Calculated net spin moments per atom for crystals that contain iron

Below you'll find 14 crystals that contain iron with their net spin moments per atom. These are calculated values. The method was vdW-DF-cx, run in SIESTA. The geometries come from an earlier relaxation with PBEsol. That is not the method behind the values here. The mean atomic mass column comes straight from the formula, not from any calculation.

| crystal | structure | mean atomic mass (u) | net moment per atom (μB) |
|---|---|---|---|
| Fe4Ru | Fmmm | 64.9 | 1.960 |
| Fe2Co3Ni3 | P4mm | 58.1 | 1.452 |
| Fe2NiPt2 | I4mm | 112.1 | 1.349 |
| FeCo2Ni5 | Pm | 58.4 | 1.108 |
| FeCo2Ni3Pd2 | Pm | 70.3 | 1.098 |
| NbFe6Sn6 | P6/mmm | 87.7 | 1.032 |
| Fe7CoB4 | Cmm2 | 41.1 | 1.017 |
| Fe7NiB4 | Cmm2 | 41.1 | 0.991 |
| MnAlFe2 | Heusler | 48.4 | 0.513 |
| FeCoBi2O6 | R3 | 62.9 | 0.499 |
| Li2FeNiO4 | I-4m2 | 24.1 | 0.419 |
| FeMoB | P-62m | 54.2 | 0.407 |
| FeP | Pnma | 43.4 | 0.000 |
| LiFeS2 | C2/m | 31.7 | 0.000 |

Crystals with a higher mean atomic mass mostly have a larger net spin moment per atom as well. It is a tendency, not a strict rule. NbFe6Sn6 and Fe2Co3Ni3 go against this. NbFe6Sn6 has the higher mean atomic mass, 87.7 u against 58.1 u. Yet its net spin moment per atom is smaller, 1.032 μB against 1.452 μB. FeMoB and Fe7CoB4 also go against the tendency. With 54.2 u against 41.1 u, FeMoB has the higher mean atomic mass. Its net spin moment per atom of 0.407 μB is still smaller than the 1.017 μB of Fe7CoB4. These results do not tell us which of the crystals can be made. Some have never been made and exist only on paper.